For this report I calculated the density of states near the Fermi level, outward shift of the neighbours, defect formation energy and maximum shift of a host atom of 6 point defects in crystals that contain selenium, using r2SCAN in VASP, and the results are gathered in the table below.

| crystal | crystal structure | defect | DOS within 0.4 eV of the Fermi level (states/eV per atom) | mean outward shift of neighbours (Å) | defect formation energy (eV) | max. shift of a host atom (Å) |
|---|---|---|---|---|---|---|
| TlNi2Se2 | I4/mmm | Se-on-Tl antisite, cell of 25 atoms | 0.9 | −0.020 | 1.42 | 0.417 |
| NiSe | NiAs type | Se vacancy, cell of 31 atoms | 0.7 | 0.159 | 0.73 | 0.171 |
| Rh3Pb2Se2 | R-3m | Rh-on-Pb antisite (8-fold site), cell of 28 atoms | 0.6 | −0.060 | 2.62 | 0.184 |
| ThSbSe | P4/nmm | Se vacancy, cell of 23 atoms | 0.5 | 0.026 | 4.59 | 0.073 |
| In2TeSe | R-3m | In vacancy, cell of 27 atoms | 0.4 | 0.047 | 0.02 | 0.141 |
| Cd2SeS | R-3m | Se vacancy, cell of 27 atoms | 0.1 | 0.158 | 2.31 | 0.160 |

The Se-on-Tl antisite in TlNi2Se2 comes out with the largest maximum shift of a host atom in the table, 0.417 Å, whilst the Se vacancy in ThSbSe has the smallest maximum shift of a host atom, 0.073 Å. The data suggest that the maximum shift of a host atom tends to increase with the density of states near the Fermi level, even if not every crystal follows this. The Se vacancy in ThSbSe goes against this. Its density of states near the Fermi level is higher than that of the Se vacancy in Cd2SeS (0.5 states/eV per atom against 0.1 states/eV per atom), yet its maximum shift of a host atom is smaller (0.073 Å against 0.160 Å).

The defects are neutral, and their energies are given for atoms exchanged with the pure elements.